Calculated substitution energy and change in volume per atom of germanium-doped crystals

The following table gives substitution energy and change in volume per atom for 13 germanium-doped crystals. Each value is a calculated one. The method is r2SCAN, and the program is the unnamed code.

```
crystal     crystal structure                                                                defect  substitution energy (eV)  change in volume (%)
Ti5Ga4               P6_3/mcm                                            Ge-doped, cell of 36 atoms                     -0.65                  0.05
CaSi2                    R-3m  Ge-doped, −1.2% biaxial strain in the (0001) plane, cell of 48 atoms                     -0.11                  0.03
Nb5Si3               P6_3/mcm                                            Ge-doped, cell of 32 atoms                      0.32                  0.37
AlGaInBSb4                 Cm                                            Ge-doped, cell of 32 atoms                      0.93                  0.50
HgTe              zinc blende                                            Ge-doped, cell of 32 atoms                      1.08                  0.57
Al3Cu2                  P-3m1                                            Ge-doped, cell of 30 atoms                      1.19                  0.83
AlAs                NiAs type                                            Ge-doped, cell of 48 atoms                      1.36                  0.54
GaAlP2                    R3m                                            Ge-doped, cell of 28 atoms                      1.48                 -0.58
GaInN2                     Cm                                            Ge-doped, cell of 36 atoms                      1.49                  0.56
Mg2InAgTe4              I-42m                                            Ge-doped, cell of 32 atoms                      1.73                 -0.46
CaC2                     C2/m                                            Ge-doped, cell of 72 atoms                      2.61                  1.32
SiC                      P3m1                                            Ge-doped, cell of 70 atoms                      4.61                  2.31
Ta2O5                    Cmmm   Ge-doped, +0.8% biaxial strain in the (001) plane, cell of 42 atoms                      7.23                 -0.69
```

Ge-doped Ta2O5 has the highest substitution energy in the table, 7.23 eV. Ge-doped Ti5Ga4 has the lowest, -0.65 eV. There is no clear trend between the substitution energy and the change in volume per atom among these crystals.